For 7 crystals of space group Amm2 we list here the formation energy and mean nearest-neighbour distance, which were obtained from calculations with r2SCAN, carried out in VASP 6.6.1.

```
crystal,formation energy (eV/atom),mean nearest-neighbour distance (Å)
BaCaHf2O6,-3.69,2.15
TaNb2V3N6,-1.28,2.11
TaNb5As6,-0.77,2.63
Na6SbPTe8,-0.64,2.84
AlGa3Sb4,-0.23,2.66
TaNbW,-0.04,2.79
AgAu2Sn,-0.02,2.88
```

The formation energy and the mean nearest-neighbour distance tend to go together: where the formation energy is higher, the mean nearest-neighbour distance is mostly larger as well. A departure from this tendency is seen for TaNb2V3N6 and BaCaHf2O6. Of the two, TaNb2V3N6 has the higher formation energy, -1.28 eV/atom compared with -3.69 eV/atom, whereas its mean nearest-neighbour distance, 2.11 Å, is smaller than the 2.15 Å of BaCaHf2O6. The highest formation energy in the table belongs to AgAu2Sn and the lowest to BaCaHf2O6, the two values being -0.02 eV/atom and -3.69 eV/atom.